# Table of change in volume per atom and distance to the site's neighbours for point defects in crystals that contain germanium

The change in volume per atom and distance to the site's neighbours of 8 point defects in crystals that contain germanium are collected here. Each value is the result of a calculation with PBEsol in GPAW.

\begin{tabular}{lrrrr}
\hline
crystal & crystal structure & defect & change in volume (\%) & mean distance to neighbours (Å) \\
\hline
Ge3N4 & I-43d & Bi-doped, cell of 28 atoms & 4.361 & 2.17 \\
Si2GeC & Cm & 25\% N & 5.339 & 2.12 \\
Ge2TeS & Pm & 12.5\% P & -1.292 & 2.50 \\
GeC & P6\_3mc & 25\% N, −2\% biaxial strain in the (0001) plane & 0.754 & 1.98 \\
SiGeO4 & Cmmm & Bi-doped, cell of 24 atoms & 10.251 & 2.12 \\
Si11Ge3 & R3m & Al-doped, cell of 42 atoms & 0.627 & 2.43 \\
Si3Ge & R3m & C-doped, cell of 48 atoms & -2.788 & 2.00 \\
SiGe7 & R3 & 7.14\% Sb & 3.231 & 2.67 \\
\hline
\end{tabular}

Bi-doped SiGeO4 has the largest change in volume per atom in the table, 10.251 %. The smallest change in volume per atom belongs to C-doped Si3Ge, at -2.788 %. Sorted by change in volume per atom, the crystals show no orderly pattern in their distances to the site's neighbours.